This table summarises the density and volume per atom of 11 elemental crystals. Each value comes from a revPBE+D3 calculation run in VASP.

```
crystal  structure  density (g/cm³)  volume per atom (Å³)
C         P6_3/mmc             3.50                  5.70
Be             fcc             2.05                  7.30
V              bcc             6.70                 12.62
Si          P6/mmm             3.18                 14.68
Mo             bcc            10.50                 15.17
Al             fcc             2.81                 15.95
Au             fcc            18.80                 17.40
Mg             hcp             1.77                 22.75
Ge         diamond             5.08                 23.76
Ge          P4/mmm             4.72                 25.54
Eu             bcc             5.50                 45.92
```

Of the crystals listed, Eu has the largest volume per atom (45.92 Å³) and C the smallest (5.70 Å³). The volume per atom does not appear to follow the density in any consistent way here. Density follows directly from two quantities: the mean atomic mass in u and the volume per atom in Å³. Their ratio, multiplied by 1.6605, is the density in g/cm³.